The following table holds 10 films with (110) faces together with their mean nearest-neighbour distance and density of states near the Fermi level, all calculated by me with PBE in Quantum ESPRESSO.

```
crystal       crystal structure    film  mean nearest-neighbour distance (Å)  DOS within 0.2 eV of the Fermi level (states/eV per atom)
YCu(110)              CsCl type   9.8 Å                                 2.86                                                      0.854
MgRh(110)             CsCl type   6.6 Å                                 2.66                                                      0.948
IrRu(110)                P4/mmm   7.7 Å                                 2.60                                                      1.296
AuPd(110)                P4/nmm   6.1 Å                                 2.81                                                      1.103
Ag(110)                     fcc   4.4 Å                                 2.86                                                      0.314
ZrC(110)              rock salt   8.3 Å                                 2.27                                                      0.445
RuSi(110)             CsCl type   8.3 Å                                 2.49                                                      0.432
Ir(110)                     fcc   6.8 Å                                 2.61                                                      1.565
Ta2CoMo(110)            Heusler   4.5 Å                                 2.52                                                      1.304
Sn(110)                  I4/mmm  10.0 Å                                 3.21                                                      0.517
```

I find the largest mean nearest-neighbour distance for Sn(110) (3.21 Å) and the smallest for ZrC(110) (2.27 Å). I looked for a connection between the density of states near the Fermi level and the mean nearest-neighbour distance but see none that is clear.